## Calculated minimum direct gaps of crystals of two elements

Calculated values of the minimum direct gaps follow for 19 crystals of two elements. The method is r2SCANh, and the program is VASP. The geometries come from an earlier relaxation with r2SCAN. The mean atomic mass is not a calculated result. It follows from the formula.

| crystal | mean atomic mass (u) | minimum direct gap (eV) |
|---|---|---|
| Mg3Bi2 (P-3m1) | 98 | 0.736 |
| Ag2O (Pn-3m) | 77 | 0.968 |
| Ga3Ru (P4_2/mnm) | 78 | 1.426 |
| GaAs (zinc blende) | 72 | 1.449 |
| Ga3Fe (P4_2/mnm) | 66 | 1.523 |
| Ga2Ru (Fddd) | 80 | 1.548 |
| CdSe (wurtzite) | 96 | 1.633 |
| Ga3Os (P4_2/mnm) | 100 | 1.633 |
| Al2Ru (Fddd) | 52 | 1.794 |
| ZnO (wurtzite) | 41 | 2.111 |
| GaN (wurtzite) | 42 | 3.036 |
| BaO (rock salt) | 77 | 3.135 |
| CeO2 (fluorite) | 57 | 3.168 |
| ZnS (zinc blende) | 49 | 3.384 |
| SnO2 (P6_222) | 50 | 3.581 |
| GeO2 (P6_222) | 35 | 5.031 |
| AlN (wurtzite) | 20 | 5.646 |
| HfO2 (I4_1/amd) | 70 | 6.160 |
| BeO (rock salt) | 13 | 10.653 |

Crystals with a larger minimum direct gap mostly have a lower mean atomic mass. An exception: HfO2, with a larger minimum direct gap than ZnO (6.160 eV against 2.111 eV), has a mean atomic mass of 70 u, which is higher than the 41 u of ZnO.